**Survey of lattice parameter b and lattice parameter c across crystals of space group Pc that contain nitrogen**

We consider 6 crystals of space group Pc that contain nitrogen. Their lattice parameter b and lattice parameter c were computed in VASP 6.6.1 at the PBE+D3(BJ) level and are listed below.

| crystal | b (Å) | c (Å) |
|---|---|---|
| Ta2PBrN2 | 5.1472 | 5.24 |
| Mg2GeSnN4 | 6.7792 | 5.72 |
| Zn2GeSnN4 | 6.6293 | 5.67 |
| Ta2PN2F | 5.1719 | 5.24 |
| Ta2PIN2 | 5.1727 | 5.24 |
| Zn2SiGeN4 | 6.3706 | 5.36 |

- A trend is visible. Crystals with a larger lattice parameter b mostly show a larger lattice parameter c.
- The 3 crystals that contain germanium have a mean lattice parameter b of 6.5930 Å. For the others, the mean is 5.1639 Å.
- At the top of the range lies Mg2GeSnN4, with a lattice parameter b of 6.7792 Å. At the bottom lies Ta2PBrN2, with 5.1472 Å.